## Point defects in crystals that contain nickel: distance to the site's neighbours, change in volume per atom and substitution energy

This table holds calculated distance to the site's neighbours, change in volume per atom and substitution energy for 12 point defects in crystals that contain nickel. The calculations used MACE-MPA-0 and were run in MACE 0.3.16.

| crystal | crystal structure | defect | mean distance to neighbours (Å) | change in volume (%) | substitution energy (eV) |
|---|---|---|---|---|---|
| ScNi2 | cubic Laves | Ti-doped, cell of 24 atoms | 2.848 | -1.13 | 0.5 |
| Al2CoNi3 | P4mm | Ga-doped, cell of 24 atoms | 2.459 | 0.22 | 0.5 |
| Ta2Ni | I4/mcm | Mn-doped, cell of 24 atoms | 2.590 | 0.37 | 0.5 |
| FeCoNiPt | Pmmm | Al-doped, cell of 32 atoms | 2.644 | 0.66 | -1.3 |
| FeNi2 | I4/mmm | Ru-doped, cell of 27 atoms | 2.537 | 0.79 | 0.5 |
| NiSi | Pnma | Ge-doped, cell of 32 atoms | 2.477 | 0.85 | 0.4 |
| Al2CoNi | P4/mmm | Ru-doped, cell of 32 atoms | 2.511 | 1.20 | -0.2 |
| HfNi2 | cubic Laves | Ir-doped, cell of 24 atoms | 2.527 | 1.29 | -0.7 |
| In2Ni3Se2 | R-3m | Al-doped, cell of 28 atoms | 2.435 | 1.85 | 0.2 |
| NiTe2 | Pa-3 | Cr-doped, cell of 24 atoms | 2.700 | 2.07 | 0.3 |
| FeNi3 | I4/mmm | Au-doped, cell of 32 atoms | 2.596 | 2.16 | 0.8 |
| CoNi3Si8 | Pm-3m | Bi-doped, cell of 24 atoms | 2.512 | 4.74 | 2.5 |

No clear link between the substitution energy and the change in volume per atom is seen here. For Bi-doped CoNi3Si8 the substitution energy is 2.5 eV, the highest value here. For Al-doped FeCoNiPt it is -1.3 eV, the lowest value.